### Distance to the site's neighbours and density of states near the Fermi level across a set of point defects in crystals that contain germanium

The table lists 6 point defects in crystals that contain germanium together with their distance to the site's neighbours and density of states near the Fermi level, as calculated with GFN1-xTB in tblite 0.8.0.

```
crystal,crystal structure,defect,mean distance to neighbours (Å),DOS within 0.4 eV of the Fermi level (states/eV per atom)
SiGe6C,P3m1,"Ga-doped, cell of 32 atoms",2.48,0.2
Si7Ge,R-3m,"25% As, +0.8% biaxial strain in the (0001) plane",2.65,0.7
Ge5C,P-62m,25% As,2.00,0.2
Si4Ge3C,P-43m,"Al-doped, cell of 32 atoms",2.26,0.3
Ge7Sn,R3m,"Ga-doped, cell of 32 atoms",2.50,0.1
Ge,I4_1/amd,"3.12% As, +0.5% biaxial strain in the (001) plane",2.56,0.1
```

We see no clear relation between the density of states near the Fermi level and the distance to the site's neighbours in this table. None of the other crystals reaches the distance to the site's neighbours of Si7Ge with 25% As, which is 2.65 Å, and none goes below that of Ge5C with 25% As, which is 2.00 Å.